Table of band gap, volume per atom and formation energy for crystals of space group Cm

For 8 crystals of space group Cm, this entry gives band gap, volume per atom and formation energy as obtained from PBE calculations in Quantum ESPRESSO 7.5.

| crystal | band gap (eV) | volume per atom (Å³) | formation energy (eV/atom) |
|---|---|---|---|
| Hg2SeS | 0.000 | 28.84 | -0.157 |
| MnZnCd2S4 | 0.734 | 23.45 | -0.652 |
| Zr3Hf2MoN6 | 0.000 | 11.61 | -1.454 |
| Al2GaSbAs2 | 0.674 | 25.63 | -0.327 |
| ZrHf2SnO8 | 3.612 | 14.33 | -2.965 |
| ZnIn4GeN6 | 0.000 | 14.43 | 0.029 |
| HfGeSn2O8 | 1.787 | 13.42 | -1.960 |
| Sc3CoBC3 | 0.000 | 11.51 | -0.480 |

The band gap and the formation energy mostly move in opposite directions in this table. Compared with Zr3Hf2MoN6, Al2GaSbAs2 has a larger band gap, 0.674 eV against 0.000 eV. Even so, its formation energy of -0.327 eV/atom is higher than that of Zr3Hf2MoN6, -1.454 eV/atom. In this set the formation energy is highest for ZnIn4GeN6 (0.029 eV/atom) and lowest for ZrHf2SnO8 (-2.965 eV/atom). With PBE, calculated band gaps usually come out smaller than measured values.